The table below lists longitudinal speed of sound, minimum optical phonon frequency and bulk modulus for 7 crystals of four elements, all calculated with PET-MAD-S 1.6 in UPET.

| crystal | structure | longitudinal speed of sound (km/s) | min. optical phonon at Γ (cm⁻¹) | bulk modulus (GPa) |
|---|---|---|---|---|
| Zr2TaC2N | I4/mmm | 6.8 | 113.52 | 220.3 |
| Al5Ga2As5P2 | R3m | 5.8 | 39.64 | 70.4 |
| In2CuSbS2 | I-4m2 | 4.0 | 34.56 | 57.2 |
| In4Sb2AsP | P3m1 | 3.9 | 32.30 | 50.5 |
| Mg2Cd3Te3Se2 | Cm | 3.5 | 32.18 | 40.9 |
| SrHfBiSb | R3m | 3.4 | 89.69 | 51.5 |
| Cd3Hg3Te4Se2 | P3m1 | 2.9 | 14.83 | 40.6 |

The bulk modulus runs from 40.6 GPa for Cd3Hg3Te4Se2 up to 220.3 GPa for Zr2TaC2N. If you compare crystals two at a time, the one with the higher minimum optical phonon frequency mostly also has the higher bulk modulus. The tendency does not hold for SrHfBiSb compared with Al5Ga2As5P2. Although the minimum optical phonon frequency of SrHfBiSb is higher, at 89.69 cm⁻¹ against 39.64 cm⁻¹, its bulk modulus of 51.5 GPa is lower than the 70.4 GPa of Al5Ga2As5P2.